What follows is a table of 9 crystals of two elements with their net spin moment per atom and density, each value calculated with revPBE in the unnamed plane-wave code.

| crystal | structure | net moment per atom (μB) | density (g/cm³) |
|---|---|---|---|
| CoIr | R-3m | 0.00 | 15.90 |
| TiSi2 | fluorite | 0.14 | 3.23 |
| CrN | rock salt | 1.32 | 5.99 |
| CoRh | R-3m | 0.00 | 10.38 |
| CoPd | R-3m | 0.00 | 10.02 |
| FeAu7 | Im-3m | 0.41 | 16.68 |
| CoRu | R-3m | 0.00 | 10.46 |
| Au7Mo | Im-3m | 0.48 | 16.55 |
| FeIr3 | Cu3Au type | 0.82 | 18.54 |

I looked for a link between the density and the net spin moment per atom, but within this table there is none that stands out. The mean net spin moment per atom is 0.00 μB for the 4 crystals that contain cobalt and 0.63 μB for all the others.